# Crystals that contain silicon: density, maximum atomic spin moment, formation energy and bulk modulus

Given below: density, maximum atomic spin moment, formation energy and bulk modulus of 6 crystals that contain silicon. All values were calculated with PBEsol, using the unnamed plane-wave code.

```
crystal         structure  density (g/cm³)  max. spin moment of an atom (μB)  formation energy (eV/atom)  bulk modulus (GPa)
TiNi4SiO8           F-43m            5.389                              1.51                      -1.610              208.35
ZnFe2Co4Si         P4/mmm            8.439                              2.78                      -0.262              226.77
Co5Si3Ge2          P4/mmm            7.879                              0.56                      -0.360              200.38
NiMoSi       half-Heusler            7.138                              0.73                      -0.009              197.30
Mn3Fe6Si2Ge          Immm            8.137                              2.46                      -0.329              257.38
VPtSi        half-Heusler            9.934                              1.38                      -0.374              180.56
```

Crystals with a larger maximum atomic spin moment mostly have a higher bulk modulus as well. Counterexample: VPtSi and Co5Si3Ge2. Maximum atomic spin moment: 1.38 μB and 0.56 μB. Bulk modulus: 180.56 GPa and 200.38 GPa. So VPtSi has the larger maximum atomic spin moment and yet the lower bulk modulus.